Using UPET and PET-OMAD-S+D3(BJ), we calculated the Poisson's ratio, lattice parameter c and mean nearest-neighbour distance for 10 crystals of space group Pmm2, and the table shows the results.

```
crystal   Poisson's ratio  c (Å)  mean nearest-neighbour distance (Å)
AlIn3N4            0.3251   4.80                                 2.01
AlIn3As4           0.3117   5.92                                 2.52
Mg4Te3Se           0.3821   6.18                                 2.65
WMo3S8             0.2382   5.39                                 2.38
AlIn3P4            0.3106   5.72                                 2.43
MgZn5S6            0.3328   5.35                                 2.31
MgZn5Se6           0.3298   5.63                                 2.42
GaInAs2            0.2955   5.80                                 2.48
MgZn5Te6           0.3238   6.06                                 2.61
Zn4Te3Se           0.3142   5.88                                 2.51
```

No crystal in the table exceeds the Poisson's ratio of Mg4Te3Se, at 0.3821, and none falls below that of WMo3S8, at 0.2382. Whatever the Poisson's ratio, the mean nearest-neighbour distance seems to go its own way in this table. Although the Poisson's ratio of AlIn3N4 (0.3251) is close to that of MgZn5Te6 (0.3238), the two differ clearly in mean nearest-neighbour distance: 2.01 Å for AlIn3N4, 2.61 Å for MgZn5Te6. On average, the Poisson's ratio is 0.3421 for the 4 crystals that contain magnesium and 0.2992 for the others.